How germanium-doped crystals compare in distance to the site's neighbours, density of states near the Fermi level and substitution energy

Using the unnamed code and HSE06, we calculated the distance to the site's neighbours, density of states near the Fermi level and substitution energy for 10 germanium-doped crystals, and the table shows the results.

\begin{tabular}{lrrrrr}
\hline
crystal & crystal structure & defect & mean distance to neighbours (Å) & DOS within 0.4 eV of the Fermi level (states/eV per atom) & substitution energy (eV) \\
\hline
FeSi & CsCl type & Ge-doped, cell of 32 atoms & 2.38 & 0.07 & 1.481 \\
Nb2Si3C5 & P3m1 & Ge-doped, cell of 40 atoms & 2.39 & 0.26 & 3.079 \\
YSi2 & I4\_1/amd & Ge-doped, cell of 30 atoms & 2.46 & 0.34 & 0.088 \\
TaAl5Rh4 & P4/mmm & Ge-doped, cell of 40 atoms & 2.55 & 0.26 & 1.928 \\
AlPt & P2\_13 & Ge-doped, cell of 32 atoms & 2.61 & 0.08 & 1.533 \\
AuSnSb & P2\_13 & Ge-doped, cell of 24 atoms & 2.67 & 0.33 & 0.514 \\
AlPt3 & Cu3Au type & Ge-doped, cell of 32 atoms & 2.76 & 0.47 & 1.669 \\
InPt7 & Fm-3m & Ge-doped, cell of 32 atoms & 2.77 & 0.79 & 0.478 \\
Ti10Ga6C & P-31m & Ge-doped, cell of 51 atoms & 2.83 & 0.59 & -0.818 \\
Nb2GaC & P6\_3/mmc & Ge-doped, cell of 32 atoms & 2.97 & 0.32 & 0.120 \\
\hline
\end{tabular}

No crystal in the table exceeds the distance to the site's neighbours of Ge-doped Nb2GaC, at 2.97 Å, and none falls below that of Ge-doped FeSi, at 2.38 Å. Crystals with a higher density of states near the Fermi level tend to have a larger distance to the site's neighbours as well, though not in every case. Compare Ge-doped AlPt3 with Ge-doped Nb2GaC. Ge-doped AlPt3 has a higher density of states near the Fermi level, 0.47 states/eV per atom against 0.32 states/eV per atom, and still its distance to the site's neighbours, at 2.76 Å, is smaller than that of Ge-doped Nb2GaC, at 2.97 Å. The 3 crystals that contain silicon have a mean distance to the site's neighbours of 2.41 Å, compared with 2.74 Å for the rest. These are neutral defects, and any atom added or removed is exchanged with its pure element.